## Data set: electron affinity, band gap and ionisation energy of films with (10-10) faces that contain carbon

This table lists the electron affinity, band gap and ionisation energy of 9 films with (10-10) faces that contain carbon. We calculate all values with PBE in Quantum ESPRESSO.

```
crystal         crystal structure              film  electron affinity (eV)  band gap (eV)  ionisation energy (eV)
TiSiC2(10-10)              P6_3mc            13.8 Å                     3.0            0.3                     3.3
SiSnC2(10-10)              P6_3mc             5.8 Å                     4.2            0.5                     4.7
GeC(10-10)               wurtzite  14.1 Å, H-capped                     1.8            2.5                     4.4
VGaC2(10-10)               P6_3mc             5.7 Å                     4.7            0.6                     5.2
SiC(10-10)               wurtzite  13.4 Å, H-capped                     2.3            2.6                     4.9
C(10-10)                 P6_3/mmc   8.7 Å, H-capped                     0.9            2.2                     3.1
ZrHfC2(10-10)                R-3m             3.8 Å                     3.2            0.4                     3.6
Si5PbC6(10-10)               P31m             4.8 Å                     5.2            0.2                     5.4
HfTiC2(10-10)                R-3m             3.7 Å                     3.4            0.4                     3.8
```

Crystals with a larger electron affinity mostly have a higher ionisation energy as well. Compare HfTiC2(10-10) with SiC(10-10): HfTiC2(10-10) has a larger electron affinity (3.4 eV against 2.3 eV), and still its ionisation energy is lower (3.8 eV against 4.9 eV). The tendency likewise fails for TiSiC2(10-10) and GeC(10-10). With 3.0 eV, the electron affinity of TiSiC2(10-10) is larger than the 1.8 eV of GeC(10-10), while the ionisation energy of TiSiC2(10-10) is lower, at 3.3 eV against 4.4 eV.